We have now calculated the density and lattice parameter a for 12 crystals of space group I4/mmm that contain silicon, using LAK in VASP 6.6.1, and the results are collected in the table.

```
crystal,density (g/cm³),a (Å)
CaPd2Si2,5.7,4.24
YRu2Si2,6.8,4.20
VSi2,4.7,3.13
SrAu2Si2,8.7,4.49
TiSi2,4.1,3.17
Ni2Mo3Si10,5.2,3.55
Ni2Ir3Si10,7.4,3.95
LuRu2Si2,8.8,4.17
LaRu2Si2,7.2,4.27
SrAg2Si2,5.6,4.45
ZrFe2Si2,6.2,3.88
Co3Ni2Si10,5.0,3.79
```

Of the crystals in the table, SrAu2Si2 has the largest lattice parameter a, at 4.49 Å, and VSi2 the smallest, at 3.13 Å. On the whole, the lattice parameter a follows the density upward, although some crystals may not fit the trend. A case that breaks the pattern is Ni2Ir3Si10 next to SrAg2Si2. Its density is higher, 7.4 g/cm³ compared with 5.6 g/cm³, and still its lattice parameter a is smaller, 3.95 Å compared with 4.45 Å.